For 11 films with (0001) faces we calculated the work function, density of states near the Fermi level, surface energy and mean nearest-neighbour distance with r2SCAN, running the unnamed code, and the results are summarised below.

```json
[
  {"crystal": "Co(0001)", "crystal structure": "hcp", "film": "17.9 Å", "work function (eV)": 5.0, "DOS within 0.2 eV of the Fermi level (states/eV per atom)": 0.7, "surface energy (J/m²)": 2.24, "mean nearest-neighbour distance (Å)": 2.43},
  {"crystal": "Cu(0001)", "crystal structure": "hcp", "film": "4.1 Å", "work function (eV)": 4.8, "DOS within 0.2 eV of the Fermi level (states/eV per atom)": 0.3, "surface energy (J/m²)": 1.53, "mean nearest-neighbour distance (Å)": 2.51},
  {"crystal": "Mg3Sn(0001)", "crystal structure": "P6_3/mmc", "film": "10.3 Å", "work function (eV)": 3.7, "DOS within 0.2 eV of the Fermi level (states/eV per atom)": 0.4, "surface energy (J/m²)": 0.52, "mean nearest-neighbour distance (Å)": 3.10},
  {"crystal": "HfNi3(0001)", "crystal structure": "R-3m", "film": "6.3 Å", "work function (eV)": 4.6, "DOS within 0.2 eV of the Fermi level (states/eV per atom)": 0.9, "surface energy (J/m²)": 2.40, "mean nearest-neighbour distance (Å)": 2.56},
  {"crystal": "InAuSn(0001)", "crystal structure": "R-3m", "film": "15.3 Å", "work function (eV)": 4.3, "DOS within 0.2 eV of the Fermi level (states/eV per atom)": 0.4, "surface energy (J/m²)": 0.41, "mean nearest-neighbour distance (Å)": 2.85},
  {"crystal": "InNi3(0001)", "crystal structure": "P6_3/mmc", "film": "8.3 Å", "work function (eV)": 4.7, "DOS within 0.2 eV of the Fermi level (states/eV per atom)": 0.8, "surface energy (J/m²)": 1.61, "mean nearest-neighbour distance (Å)": 2.50},
  {"crystal": "Ni3S2(0001)", "crystal structure": "R32", "film": "9.5 Å", "work function (eV)": 5.3, "DOS within 0.2 eV of the Fermi level (states/eV per atom)": 0.8, "surface energy (J/m²)": 1.44, "mean nearest-neighbour distance (Å)": 2.21},
  {"crystal": "Ti4Al3(0001)", "crystal structure": "P6_3/m", "film": "11.2 Å", "work function (eV)": 4.3, "DOS within 0.2 eV of the Fermi level (states/eV per atom)": 0.9, "surface energy (J/m²)": 1.89, "mean nearest-neighbour distance (Å)": 2.73},
  {"crystal": "Ti(0001)", "crystal structure": "hcp", "film": "6.9 Å", "work function (eV)": 4.5, "DOS within 0.2 eV of the Fermi level (states/eV per atom)": 2.1, "surface energy (J/m²)": 2.26, "mean nearest-neighbour distance (Å)": 2.79},
  {"crystal": "Nb3S4(0001)", "crystal structure": "P6_3/m", "film": "5.0 Å", "work function (eV)": 4.3, "DOS within 0.2 eV of the Fermi level (states/eV per atom)": 0.4, "surface energy (J/m²)": 1.10, "mean nearest-neighbour distance (Å)": 2.41},
  {"crystal": "Cu3Sn(0001)", "crystal structure": "P6_3/mmc", "film": "4.3 Å", "work function (eV)": 4.5, "DOS within 0.2 eV of the Fermi level (states/eV per atom)": 0.5, "surface energy (J/m²)": 1.04, "mean nearest-neighbour distance (Å)": 2.58}
]
```

Crystals with a higher density of states near the Fermi level tend to have a higher surface energy as well. One exception is Cu3Sn(0001), whose density of states near the Fermi level of 0.5 states/eV per atom is higher than the 0.3 states/eV per atom of Cu(0001), whilst its surface energy, 1.04 J/m², is lower than 1.53 J/m². HfNi3(0001) has the highest surface energy in the table (2.40 J/m²), and InAuSn(0001) the lowest surface energy (0.41 J/m²). The 3 crystals that contain tin have a mean surface energy of 0.66 J/m², against 1.81 J/m² for the rest.